**Calculated transverse speed of sound and shear modulus for crystals of three elements**

We calculated the transverse speed of sound and shear modulus of 13 crystals of three elements with MACE-MPA-0, using MACE 0.3.16, and the results are collected in the table.

| crystal | transverse speed of sound (km/s) | shear modulus (GPa) |
|---|---|---|
| FeNiSi2 (Pmn2_1) | 4.2 | 104 |
| MnNi5Pt2 (Cmmm) | 2.7 | 92 |
| Ni2PdPt (P4/mmm) | 2.5 | 80 |
| Ta3NbO8 (C2/m) | 2.9 | 74 |
| Ta2AgAu (Pmmm) | 1.9 | 56 |
| Li4SiO4 (Cmcm) | 4.8 | 54 |
| Mg3ZnSe4 (C2/m) | 2.9 | 38 |
| GdCdHg (P6_3/mmc) | 1.7 | 31 |
| LaTiPb (P6_3/mmc) | 1.9 | 29 |
| AlInAs2 (P-4m2) | 2.4 | 26 |
| HfCo2Cu (P3m1) | 1.5 | 23 |
| AlIn5As6 (Cm) | 2.1 | 22 |
| AuPdSn8 (C222) | 1.1 | 10 |

Of all the crystals listed, Li4SiO4 has the highest transverse speed of sound (4.8 km/s) and AuPdSn8 the lowest (1.1 km/s). If we compare the transverse speed of sound with the shear modulus, we find that the two rise together for the most part. One exception is Li4SiO4 compared with MnNi5Pt2. Although the transverse speed of sound of Li4SiO4 is higher, at 4.8 km/s against 2.7 km/s, its shear modulus of 54 GPa is lower than the 92 GPa of MnNi5Pt2.